Here you find 10 point defects in crystals that contain tellurium, each with its distance to the site's neighbours and change in volume per atom. These numbers come from PBE+D3(BJ) calculations run in SIESTA.

| crystal | crystal structure | defect | mean distance to neighbours (Å) | change in volume (%) |
|---|---|---|---|---|
| MgHg2Te2Se | P3m1 | 12.5% Ag | 2.698 | −1.38 |
| Zn2CdTe3 | P3m1 | 8.33% As | 2.466 | −2.29 |
| Cd4Te3Se | R3m | 25% In | 2.898 | 5.10 |
| Zn2Cd2TeS3 | P3m1 | 12.5% In | 2.645 | 2.81 |
| MgHgTeSe | R3m | 25% In | 2.838 | 2.04 |
| Bi3Te2Se | P3m1 | 25% S | 2.849 | −0.65 |
| Hg2TeS | P-4m2 | 25% Br, −0.5% biaxial strain in the (001) plane | 2.986 | 3.68 |
| BiAsTe2Se | R3m | 14.3% P | 2.832 | −0.98 |
| Cd3Hg4Te7 | R3m | 14.3% P | 2.596 | −4.91 |
| GaInTe2 | P-6m2 | 25% Pb | 3.076 | 1.32 |

In most cases, the crystal with the larger distance to the site's neighbours also has the larger change in volume per atom. This does not hold for Bi3Te2Se with 25% S and Zn2Cd2TeS3 with 12.5% In. The distance to the site's neighbours of Bi3Te2Se with 25% S is larger (2.849 Å against 2.645 Å), but its change in volume per atom of −0.65 % is smaller than the 2.81 % of Zn2Cd2TeS3 with 12.5% In.